Listed below are Young's modulus, elastic constant C11 and minimum optical phonon frequency for 10 crystals of space group P-3m1. None of the values is measured, since all come from SevenNet-0 calculations in SevenNet 0.13.0.

```
crystal    Young's modulus (GPa)  C11 (GPa)  min. optical phonon at Γ (cm⁻¹)
LaYGa2O6                   137.5     191.80                            88.68
Hf2TeN2                    135.6     215.03                            78.20
LaLuSc2O6                  156.7     227.00                            66.37
Zr2VCN2                    151.2     344.21                            61.67
NbAl4C4                    224.1     309.47                            60.39
Co2Rh                      189.2     380.80                            55.57
CoNi2Sn6                    56.0     109.44                            47.58
Co2PtSi6                    57.2     192.24                            43.21
Mg2SnSe3                    68.6      83.15                            37.34
Zr2GeO6                    206.0     300.50                          −166.92
```

Of the crystals listed, NbAl4C4 has the highest Young's modulus, at 224.1 GPa. The lowest Young's modulus belongs to CoNi2Sn6, at 56.0 GPa. Crystals with a higher Young's modulus tend to have a higher elastic constant C11.

NbAl4C4 runs against this tendency when compared with Co2Rh. Its Young's modulus is higher, with 224.1 GPa as opposed to 189.2 GPa. Its elastic constant C11, however, is lower, with 309.47 GPa as opposed to 380.80 GPa. Crystals that contain cobalt number 3 in this table. Their mean Young's modulus is 100.8 GPa, compared with 154.2 GPa for the others. In the table, a negative phonon frequency denotes an imaginary frequency. Such a frequency shows that the structure is not stable in this form. Not every crystal considered here is known to be producible. Calculations of this type cannot decide that question, and some of the crystals exist only in theory.